Below are 12 crystals of space group P2_13. The columns give their formation energy, density and volume per atom. These values come from LDA calculations in GPAW. Unlike the other values, the mean atomic mass is not computed. It comes from the formula alone.

| crystal | formation energy (eV/atom) | density (g/cm³) | mean atomic mass (u) | volume per atom (Å³) |
|---|---|---|---|---|
| AlPt | -1.0551 | 13.030 | 111.0 | 14.150 |
| RhSn | -0.4911 | 11.135 | 110.8 | 16.525 |
| GaPd | -0.7291 | 10.352 | 88.1 | 14.128 |
| PdAsS | -0.4884 | 6.964 | 71.1 | 16.961 |
| PdSi | -0.4364 | 8.105 | 67.3 | 13.779 |
| AlPd | -0.9555 | 7.944 | 66.7 | 13.943 |
| CoGe | -0.3379 | 9.386 | 65.8 | 11.637 |
| AlRu | -0.4458 | 7.914 | 64.0 | 13.434 |
| CoAsS | -0.6736 | 6.768 | 55.3 | 13.569 |
| NiAsS | -0.5002 | 6.390 | 55.2 | 14.351 |
| CoSi | -0.7561 | 6.965 | 43.5 | 10.373 |
| MnSi | -0.5288 | 6.313 | 41.5 | 10.919 |

Of all crystals here, PdAsS has the largest volume per atom. Its value is 16.961 Å³. The smallest volume per atom is that of CoSi, at 10.373 Å³. The volume per atom mostly grows with the mean atomic mass. A few crystals may break this pattern. Compare PdSi with NiAsS. The mean atomic mass is higher for PdSi, at 67.3 u against 55.2 u. The volume per atom of PdSi, 13.779 Å³, is nevertheless smaller than that of NiAsS, 14.351 Å³. With LDA, calculated volumes are usually slightly too small. This makes the densities slightly too high.